The volume per atom and density below were calculated for 9 crystals that contain zirconium with MACE-MPA-0+D3(BJ), using MACE. Unlike the other columns, the mean atomic mass is taken from the formula.

```
crystal    structure  mean atomic mass (u)  volume per atom (Å³)  density (g/cm³)
Zr3TiO8        I-42m                    37                11.330            5.490
Sr2ZrHfO6       Pmna                    54                13.935            6.446
Sr2ZrHfO6     P4/mbm                    54                13.926            6.450
Sr2ZrHfO6       C2/m                    54                13.934            6.447
Zr2HfTiS8       Amm2                    55                22.182            4.150
ZrSnS4          Imma                    56                23.006            4.068
ZrSe2      CdI2 type                    83                24.572            5.613
ZrSnSe4        P-3m1                    88                25.132            5.790
ZrHf2Se6        C2/m                   102                24.111            7.056
```

The largest volume per atom belongs to ZrSnSe4 at 25.132 Å³, the smallest volume per atom to Zr3TiO8 at 11.330 Å³. On the whole, the mean atomic mass is higher where the volume per atom is larger. One exception is ZrSe2 compared with ZrHf2Se6: a larger volume per atom (24.572 Å³ against 24.111 Å³), but a lower mean atomic mass (83 u against 102 u). The volume per atom averages 13.281 Å³ among the 4 crystals that contain oxygen and 23.801 Å³ among the rest.